## Computed distance to the site's neighbours and change in volume per atom of point defects in crystals that contain palladium

This table collects calculated distance to the site's neighbours and change in volume per atom for 18 point defects in crystals that contain palladium. The method throughout is MACE-MPA-0, and the program is MACE.

```
crystal       crystal structure                                                                defect  mean distance to neighbours (Å)  change in volume (%)
LiAl2AgPd4                 R-3m                                                              12.5% Cd                            2.916                   1.6
HfPdSi                     Pnma                                            Ag-doped, cell of 24 atoms                            2.863                   0.6
LiTlPd2                  I4/mmm                                            In-doped, cell of 32 atoms                            2.844                  -0.4
Ti2AuPd                    Pmm2                                                                25% Ga                            2.813                  -1.1
Pd                          fcc                                            Ag-doped, cell of 27 atoms                            2.812                   0.6
PdIr5                     P-3m1                                                              11.1% Pt                            2.760                   0.0
NiPd                       C2/m                                                              8.33% Ag                            2.725                   2.2
FePd                       R-3m                                                                25% Ag                            2.725                   1.6
Fe3Ni4Pd2Pt3               Pmm2                                                                25% Mn                            2.706                   1.7
Na2PdC2                   P-3m1  Sr-doped, −1.2% biaxial strain in the (0001) plane, cell of 30 atoms                            2.704                   0.5
Mn2Ni3Pd3                 P-4m2                                            Ti-doped, cell of 32 atoms                            2.702                   0.1
MnNi4Pd2Pt                 P4mm                                            Ir-doped, cell of 32 atoms                            2.637                  -0.4
Co5Pd                    P4/mmm                                                                20% Cu                            2.575                   1.9
NiPdPt2Si4                   Pm                                            Fe-doped, cell of 32 atoms                            2.569                  -0.1
PdS                      P4_2/m                                            Br-doped, cell of 32 atoms                            2.522                   1.1
PdPtSi             half-Heusler                                            Cu-doped, cell of 24 atoms                            2.466                  -0.5
Rb2Pd3Se4                  Fddd                                            Fe-doped, cell of 36 atoms                            2.416                  -0.5
CoPdO2                     R-3m                                             P-doped, cell of 28 atoms                            2.149                   3.3
```

Among these crystals the distance to the site's neighbours is largest for LiAl2AgPd4 with 12.5% Cd and smallest for P-doped CoPdO2, with values of 2.916 Å and 2.149 Å. No clear connection between the change in volume per atom and the distance to the site's neighbours can be seen in these data.